Calculations with HSEsol, run in VASP, provide the band gaps of the 11 crystals that contain germanium below. Before these calculations, a relaxation with rev-vdW-DF2 fixed the crystal structures. The mean atomic mass does not come from the calculations. It follows from the formula.

```
crystal,band gap (eV),mean atomic mass (u)
AlGe2SbS5 (P3m1),0.65,50.5
Sc2Ge2Se5 (P-3m1),1.15,70.0
Ba2Ge2Se3S3 (C2/m),0.00,75.3
GeSnSe2 (Pmn2_1),0.84,87.3
In3GeSbSe7 (P3m1),0.25,91.0
Ge2Sn2Te2SeS (Pm),0.74,93.6
InGe2BiSe5 (P3m1),0.00,96.0
Ga4GeTe7 (P-3m1),0.00,103.7
GaGeSb3Te7 (P3m1),0.00,116.7
Ge2BiSbTe5 (P3m1),0.64,123.8
GeBi2Te4 (R-3m),0.86,143.0
```

The band gap hardly differs between AlGe2SbS5 and Ge2BiSbTe5, at 0.65 eV and 0.64 eV, while the mean atomic mass differs clearly, at 50.5 u and 123.8 u. No clear pattern connects the band gaps in this table with the mean atomic masses. Whether all of these crystals can be made does not follow from such calculations. Some exist only on paper.